**Calculated defect formation energy and maximum shift of a host atom for point defects in crystals that contain tin**

For this report, 12 point defects in crystals that contain tin were studied. Their defect formation energy and maximum shift of a host atom, as calculated with PET-OMat-S in UPET, are shown in the table.

```
crystal     crystal structure                                             defect  defect formation energy (eV)  max. shift of a host atom (Å)
MgZnSn2O6                  R3                Mg-on-Zn antisite, cell of 40 atoms                          -2.8                          0.032
Si2Sn                    P3m1  Si-on-Sn antisite (site 2 of 4), cell of 36 atoms                          -0.5                          0.184
Ge7Sn3                    R3m  Ge-on-Sn antisite (site 1 of 3), cell of 30 atoms                          -0.4                          0.176
Mg2SnPbSe4               Pmm2                Pb-on-Sn antisite, cell of 32 atoms                          -0.3                          0.035
AuPd3Sn2                P-3m1                       Au vacancy, cell of 35 atoms                           0.4                          0.209
Si2GeSn3N8                 Pm          N vacancy (site 8 of 8), cell of 27 atoms                           0.6                          0.212
Ag2AuSn                P4/mmm                       Sn vacancy, cell of 31 atoms                           0.7                          0.068
Sn2PbSe2S               P-3m1                  Cu interstitial, cell of 25 atoms                           1.0                          0.205
SiSn3S8                     –   S vacancy (site 2 of 3), sheet, cell of 23 atoms                           1.2                          0.613
Mg2SiSnN4                  Pc                  Mg interstitial, cell of 33 atoms                           3.2                          1.809
SiSnC2                  P-4m2                 C-on-Si antisite, cell of 32 atoms                           4.5                          0.243
Si5SnC6                  P3m1         Si vacancy (site 2 of 5), cell of 47 atoms                           6.6                          0.246
```

The defect formation energy and the maximum shift of a host atom seem to follow each other: in most cases, a crystal with a higher defect formation energy also has a larger maximum shift of a host atom. The Pb-on-Sn antisite in Mg2SnPbSe4 and the Si-on-Sn antisite in Si2Sn go against this tendency. The Pb-on-Sn antisite in Mg2SnPbSe4 has the higher defect formation energy of the two (-0.3 eV against -0.5 eV), but its maximum shift of a host atom (0.035 Å) is smaller than that of the Si-on-Sn antisite in Si2Sn (0.184 Å). A further exception is the Sn vacancy in Ag2AuSn. Its defect formation energy is higher than that of the Au vacancy in AuPd3Sn2 (0.7 eV compared with 0.4 eV), yet its maximum shift of a host atom (0.068 Å) is smaller than that of the Au vacancy in AuPd3Sn2 (0.209 Å). The Mg interstitial in Mg2SiSnN4 has the largest maximum shift of a host atom in the table (1.809 Å), while the smallest maximum shift of a host atom belongs to the Mg-on-Zn antisite in MgZnSn2O6 (0.032 Å). Each defect is treated as neutral, and its energy is calculated for atoms exchanged with the pure elements.